The table below lists the densities of states near the Fermi level of 17 crystals that contain rhenium, as calculated with PBE in CP2K. The underlying structures are those obtained from an earlier relaxation with PBE+D3(BJ). Mean atomic masses are fixed by the chemical formula and therefore require no calculation.

```
crystal,mean atomic mass (u),DOS within 0.2 eV of the Fermi level (states/eV per atom)
ReMoS4 (Pm),68,0.468
ReTeS (P6_3mc),115,0.774
ReWTe2Se2 (P3m1),131,0.504
ReSnSeS3 (P3m1),80,0.500
TaReSe2S2 (P-6m2),98,0.766
PtReSe2S2 (P3m1),101,0.768
ReTeSe (P-6m2),131,0.831
ReSnSe2S2 (P-6m2),88,0.565
ReTeSe (P-3m1),131,0.747
NbReSe4 (P-6m2),99,0.785
Re3TeSe4S (Cm),115,0.408
ReWS4 (P-6m2),83,0.600
ReMoP2Cl2 (Cm),69,0.473
ReSnTeS3 (P3m1),88,0.507
VReS4 (P-6m2),61,0.874
ReMoSe4 (Cm),100,0.410
NbReSe2S2 (P3m1),84,0.728
```

In these data the mean atomic mass shows no consistent dependence on the density of states near the Fermi level. Splitting the table into the 3 crystals that contain molybdenum and the remainder gives mean densities of states near the Fermi level of 0.450 states/eV per atom and 0.668 states/eV per atom, respectively. A similar density of states near the Fermi level does not imply a similar mean atomic mass: ReWTe2Se2 and ReSnSeS3 have densities of states near the Fermi level of 0.504 states/eV per atom and 0.500 states/eV per atom but mean atomic masses of 131 u and 80 u.